Calculated values only: electron affinity, surface energy, ionisation energy and minimum direct gap of 11 films that contain aluminium, obtained with Quantum ESPRESSO 7.5 at the PBE level.

```
crystal	crystal structure	film	electron affinity (eV)	surface energy (J/m²)	ionisation energy (eV)	minimum direct gap (eV)
Sc2AlN3(110)	I4/mmm	8.8 Å	2.8	0.972	3.6	0.8
Al4N3F3(100)	C2	4.1 Å	4.0	1.775	4.4	0.6
AlGaCu2O4(010)	C2/m	7.4 Å	3.9	1.064	4.7	0.8
ScAl2GaN4(010)	Cm	4.9 Å	3.1	1.686	4.8	1.8
AlSb(110)	zinc blende	15.4 Å	4.2	0.548	4.8	1.3
Al2PN(11-20)	R3m	8.7 Å	4.2	0.422	5.0	1.0
AlGaB2N4(11-20)	P3m1	5.8 Å	3.0	0.239	5.1	2.1
Al3Ga2As5(100)	I-4m2	6.1 Å	4.9	0.704	5.2	0.7
Al2AsP(11-20)	P3m1	11.9 Å	3.9	0.695	5.5	1.7
AlGaAsN(11-20)	P3m1	3.6 Å	3.3	0.082	5.5	2.2
Al2O3(100)	Pbcn	7.1 Å	2.1	1.241	6.1	4.0
```

Of all entries, Al2O3(100) has the largest minimum direct gap (4.0 eV) and Al4N3F3(100) the smallest (0.6 eV). Crystals with a larger minimum direct gap mostly have a higher ionisation energy as well, though not in every case. ScAl2GaN4(010) and Al3Ga2As5(100) go against this: ScAl2GaN4(010) has the larger minimum direct gap (1.8 eV against 0.7 eV), yet its ionisation energy is lower, 4.8 eV against 5.2 eV.